Here are the lattice parameter c, volume per atom and formation energy I got for 8 crystals of space group C2. All values were calculated in GPAW with WC.

```
crystal     c (Å)  volume per atom (Å³)  formation energy (eV/atom)
Cd2Sn2AsP3   5.95                  25.7                       -0.10
ScPSe2S2     6.10                  23.8                       -0.76
GaPSe2S2     5.52                  23.8                       -0.34
AlPSe2S2     5.57                  23.7                       -0.46
Cd2Ge2AsP3   5.79                  22.8                       -0.09
Li2Ga2Se3S   5.77                  22.5                       -0.92
Li2Ga2SeS3   5.71                  20.8                       -0.99
Si2GeO6      5.53                  13.1                       -2.37
```

Crystals with a larger volume per atom mostly had a higher formation energy as well. ScPSe2S2 and Cd2Ge2AsP3 did not fit this. The volume per atom of ScPSe2S2 was larger (23.8 Å³ against 22.8 Å³), but its formation energy was lower, -0.76 eV/atom against -0.09 eV/atom.

In terms of formation energy, Cd2Ge2AsP3 was at the top with -0.09 eV/atom and Si2GeO6 at the bottom with -2.37 eV/atom. For the 5 crystals that contain phosphorus, the formation energy averaged -0.35 eV/atom, compared with -1.43 eV/atom for the remaining ones.